Here we present distance to the site's neighbours and change in volume per atom for 19 point defects in crystals that contain selenium, all calculated with PBE+D3(BJ) in GPAW.

```
crystal,crystal structure,defect,mean distance to neighbours (Å),change in volume (%)
MgSe,zinc blende,12.5% I,3.060,4.5
NbSeS,P-6m2,"I-doped, cell of 24 atoms",2.821,2.2
GaInTeSe,R3m,25% Br,2.780,3.1
Zr2TiSe3S3,P3m1,"Bi-doped, cell of 36 atoms",2.756,1.3
VMoSe2S2,P3m1,25% Bi,2.713,4.6
Hf2TeSe3,P-3m1,25% Nb,2.686,-4.9
WMoSe4,P-3m1,"Sc-doped, cell of 36 atoms",2.616,1.4
Ga2TeSe,P6_3mc,"Sb-doped, cell of 32 atoms",2.613,0.1
Al4TeSeS2,P3m1,"Sn-doped, cell of 32 atoms",2.605,0.9
HfSe2,CdI2 type,"25% P, −1% biaxial strain in the (0001) plane",2.580,-4.0
W4SeS7,P3m1,14.3% Cl,2.576,0.9
NbW3Se8,Pmm2,"Mo-doped, cell of 24 atoms",2.537,-0.1
Hf2TiSe3S3,P3m1,"As-doped, cell of 36 atoms",2.534,-0.3
InSe,R3m,"Ga-doped, cell of 28 atoms",2.531,-1.1
TiMoSe4,P-6m2,25% As,2.529,-1.4
Hf2SeS3,P3m1,"Nb-doped, −1.5% biaxial strain in the (0001) plane, cell of 24 atoms",2.496,-0.6
Mo2SeS3,P-6m2,"Fe-doped, cell of 36 atoms",2.370,-0.6
TaMoSe2S2,P-6m2,"Fe-doped, −3% biaxial strain in the (0001) plane, cell of 24 atoms",2.327,-1.3
ZrSeS,C2/m,25% N,2.053,-3.1
```

The distance to the site's neighbours and the change in volume per atom broadly rise together: where the distance to the site's neighbours is larger, the change in volume per atom is mostly larger. Compare Hf2TeSe3 with 25% Nb and As-doped Hf2TiSe3S3: the distance to the site's neighbours is larger for Hf2TeSe3 with 25% Nb (2.686 Å against 2.534 Å), while the change in volume per atom of Hf2TeSe3 with 25% Nb is smaller (−4.9 % against −0.3 %).